Volume per atom and shear modulus across a set of crystals of space group P4/mmm

Using PBE calculations run in SIESTA 5.4.2, the volume per atom and shear modulus were determined for 7 crystals of space group P4/mmm. The results are shown below.

| crystal | volume per atom (Å³) | shear modulus (GPa) |
|---|---|---|
| BaPdO2 | 16.492 | 52.11 |
| K5ICl4 | 34.490 | 6.09 |
| Cs5ICl4 | 44.573 | 5.18 |
| NiRu | 12.408 | 118.27 |
| CaCuO2 | 12.185 | 65.68 |
| MgHgS2 | 20.389 | 32.99 |
| Rb5ICl4 | 38.882 | 5.46 |

- On the whole, the volume per atom runs against the shear modulus, with crystals of higher shear modulus mostly showing a smaller volume per atom.
- Comparing NiRu with CaCuO2 shows a departure from the tendency: NiRu has the higher shear modulus (118.27 GPa versus 65.68 GPa) but the larger volume per atom (12.408 Å³ versus 12.185 Å³).
- The two ends of the range in shear modulus are marked by NiRu, with 118.27 GPa, and by Cs5ICl4, with 5.18 GPa.

Volumes calculated with PBE tend to be slightly larger than measured, so that the densities come out slightly too low.